Effective hole mass, formation energy and effective electron mass of crystals that contain sulfur

Below, 8 crystals that contain sulfur with their effective hole mass, formation energy and effective electron mass, each value calculated at the r2SCAN-L level in VASP.

```
crystal,structure,hole mass (mₑ),formation energy (eV/atom),electron mass (mₑ)
Mg2ScCuS4,I-42m,2.1,-1.43,1.043
GeS2,P4_12_12,0.9,-0.34,0.690
ZnBeS2,I-42d,0.7,-1.06,0.412
Zn2AlAgS4,I-42m,0.7,-0.91,0.219
MgHgS2,I-42d,0.6,-0.87,0.212
AlCd2AgS4,I-42m,1.4,-0.85,0.203
Zn3TeS2,P3m1,0.3,-0.74,0.161
Zn4CdSe3S2,I-4m2,0.3,-0.82,0.139
```

Splitting the table, the 4 crystals that contain zinc average 0.5 mₑ in effective hole mass, against 1.2 mₑ for all others. There is a positive tendency between effective hole mass and effective electron mass. Where the effective hole mass is larger, the effective electron mass is mostly larger too. The tendency breaks for AlCd2AgS4 and ZnBeS2. Although the effective hole mass of AlCd2AgS4 (1.4 mₑ) is larger than that of ZnBeS2 (0.7 mₑ), the effective electron mass of AlCd2AgS4 (0.203 mₑ) is smaller than that of ZnBeS2 (0.412 mₑ).